## Results for point defects in crystals that contain indium: change in volume per atom and distance to the site's neighbours

We calculate change in volume per atom and distance to the site's neighbours for 10 point defects in crystals that contain indium with PBEsol, running GPAW 26.7.0, and list the results below.

```
crystal    crystal structure                      defect  change in volume (%)  mean distance to neighbours (Å)
In5As3P2                 R3m  Si-doped, cell of 30 atoms                 0.041                             2.56
Ga4InAs5                 R3m  Hg-doped, cell of 40 atoms                 0.685                             2.59
InAgSe2                I-42d  Sn-doped, cell of 32 atoms                 0.746                             2.69
AlGaInSb3               P3m1  As-doped, cell of 24 atoms                -1.723                             2.55
GaInAs2                  R3m  Mg-doped, cell of 28 atoms                -0.780                             2.55
In2AuSn2                Aea2                      25% Zn                -0.146                             2.83
In                       bcc  Na-doped, cell of 32 atoms                -0.031                             3.29
ScInCu2              Heusler  Mn-doped, cell of 32 atoms                 0.462                             2.77
InAlSb2                 P3m1  Sn-doped, cell of 36 atoms                -0.061                             2.69
ScInN2                  Pmm2                     8.33% C                 0.905                             2.31
```

Comparing the change in volume per atom with the distance to the site's neighbours across the table reveals no clear pattern. For the distance to the site's neighbours, Na-doped In leads the table with 3.29 Å, and ScInN2 with 8.33% C comes last with 2.31 Å.